Below are 7 crystals of space group I-4m2 with their effective hole mass, density and mean nearest-neighbour distance, each calculated with PBEsol using GPAW.

```
crystal,hole mass (mₑ),density (g/cm³),mean nearest-neighbour distance (Å)
LaTaSi2O8,1.230,5.89,1.7511
AlGa2Sb3,0.071,5.12,2.6509
TaNbB2O8,1.811,6.64,1.5650
Lu2VPO8,8.267,6.40,1.7351
Zn2CdS3,0.331,4.49,2.3595
ZrHfTiSiO8,4.885,5.70,1.7862
Ga3As2P,0.112,4.86,2.4250
```

The density and the mean nearest-neighbour distance tend to move in opposite directions, so a higher density usually comes with a smaller mean nearest-neighbour distance. The trend does not hold for AlGa2Sb3 and Zn2CdS3. With 5.12 g/cm³ against 4.49 g/cm³, AlGa2Sb3 has the higher density, and still its mean nearest-neighbour distance, at 2.6509 Å, is larger than that of Zn2CdS3, at 2.3595 Å.